# A survey of formation energy and net spin moment per atom in crystals that contain manganese

Listed below are 12 crystals that contain manganese together with their formation energy and net spin moment per atom, as calculated with PBE in VASP 6.6.1.

```
crystal	formation energy (eV/atom)	net moment per atom (μB)
V2MnGeP (P6_3/mmc)	-0.334	0.00
Lu2MnFe3 (P3m1)	-0.106	0.00
Hf9Mn4As (P6_3/mmc)	-0.227	0.19
MnBiO3 (R3)	-1.422	0.20
La4MgMn (F-43m)	0.051	0.22
MnGe3Se2S2 (Imm2)	-0.248	0.62
MnCoO3 (R3c)	-1.358	0.80
Mn5Al2B2C (R-3m)	-0.168	0.88
NbMn2Ni (R-3m)	0.038	0.99
Li2MnSn (Heusler)	-0.065	1.08
MnSi (P6_3/mmc)	0.242	1.22
Mn3ZnF8 (P2/m)	-2.345	1.25
```

The formation energy does not follow the net spin moment per atom in any recognisable way across this set. In this set, no crystal exceeds MnSi in formation energy (0.242 eV/atom), and none falls below Mn3ZnF8 (-2.345 eV/atom).